**Crystals that contain sulfur: maximum zone-centre phonon frequency without LO shift and shear modulus**

The table below lists the maximum zone-centre phonon frequency without LO shift and shear modulus of 12 crystals that contain sulfur, all calculated with rev-vdW-DF2 in VASP 6.6.1.

```
crystal	structure	max. phonon at Γ, no LO shift (cm⁻¹)	shear modulus (GPa)
Li2C2SN2O	Pm	2241.91	10.5
TaCrS4	P-6m2	461.52	31.5
VS2	CdI2 type	437.45	37.9
WS2	P6_3/mmc	430.38	43.6
Mg2Ga2Te2S3	P-3m1	420.58	21.6
ZrPtSe2S2	Pm	375.71	21.7
GaS	R-3m	353.65	22.5
PtS2	CdI2 type	325.96	39.6
GaSBr	Pmmn	324.44	20.1
SnSeS	P-3m1	314.33	19.7
Sr2MgS3	P-3m1	311.33	33.3
MgPb2S3	P-3m1	281.16	32.4
```

The maximum zone-centre phonon frequency without LO shift ranges from 281.16 cm⁻¹ for MgPb2S3 up to 2241.91 cm⁻¹ for Li2C2SN2O. In this table, the shear modulus and the maximum zone-centre phonon frequency without LO shift show no clear relation to each other.